### Calculation of band gap, density and volume per atom for crystals that contain indium

For 19 crystals that contain indium, the band gap, density and volume per atom were calculated with r2SCAN+D4 using the unnamed plane-wave code, and the values are given below. The values of mean atomic mass were obtained from the formula, not from the calculations.

```
crystal	structure	band gap (eV)	density (g/cm³)	volume per atom (Å³)	mean atomic mass (u)
InAgS2	R-3m	0.4	6.056	19.66	71.70
InAgSe2	I-42d	0.4	5.697	27.74	95.16
InCuI4	P2/m	0.2	5.633	33.70	114.33
InSe	C2/m	1.4	5.903	27.25	96.90
LaInO	P4/nmm	0.0	6.301	23.69	89.91
In2CdO4	spinel	1.6	6.976	13.81	58.01
InBiTe3	C2/m	0.0	6.999	33.53	141.32
In2SeS	P-3m1	1.1	5.003	28.26	85.17
Ca4InAuN2	Amm2	0.0	5.007	20.73	62.51
Ga2In5P7	R3m	1.0	4.611	23.93	66.45
Al2InAsP2	Cm	1.8	3.731	22.67	50.94
In6As5N	P31m	0.0	5.833	25.56	89.79
In5Sb2P3	R3m	0.0	5.206	29.04	91.05
Ga2In5Sb7	R3m	0.0	5.624	33.02	111.85
InN	zinc blende	0.0	6.905	15.49	64.41
InSe	P6_3/mmc	0.9	5.373	29.95	96.90
AlGa4InAs6	R3	0.9	5.150	23.38	72.52
In4CN2O	I-42m	0.0	6.736	15.88	64.41
In4SbAs3	P-43m	0.0	5.605	29.84	100.73
```

Of all entries, InCuI4 has the largest volume per atom, at 33.70 Å³, while In2CdO4 has the smallest, at 13.81 Å³. A tendency is seen for the mean atomic mass to rise with the volume per atom: a larger volume per atom mostly goes with a higher mean atomic mass. This tendency is not followed by Al2InAsP2 and InN. Although Al2InAsP2 has the larger volume per atom (22.67 Å³, compared with 15.49 Å³ for InN), its mean atomic mass of 50.94 u is lower than the 64.41 u of InN. For the 3 entries that contain oxygen, the mean volume per atom comes to 17.79 Å³. The other entries give a mean of 26.48 Å³.